### Formation energy, Poisson's ratio and longitudinal speed of sound of crystals that contain indium

Below are 6 crystals that contain indium. For each one, the table shows the formation energy, Poisson's ratio and longitudinal speed of sound that come out of our r2SCAN calculations in VASP.

```
crystal   structure  formation energy (eV/atom)  Poisson's ratio  longitudinal speed of sound (km/s)
In3AsP2        Imm2                       −0.37             0.28                               4.641
TaInO4         P2/c                       −2.66             0.32                               5.969
AlInP2         P3m1                       −0.52             0.28                               6.020
GaInAs2      P4/mmm                        0.19             0.29                               4.365
InCu3    Cu3Au type                        0.03             0.36                               4.481
In2SbAs        Pmm2                       −0.30             0.28                               3.857
```

If we compare any two crystals, the one with the higher formation energy most often has the lower longitudinal speed of sound. One exception shows up with AlInP2 and TaInO4: AlInP2 has the higher formation energy (−0.52 eV/atom against −2.66 eV/atom), and still its longitudinal speed of sound is higher, 6.020 km/s against 5.969 km/s. We get a mean formation energy of −0.16 eV/atom for the 3 crystals that contain arsenic and −1.05 eV/atom for all the others.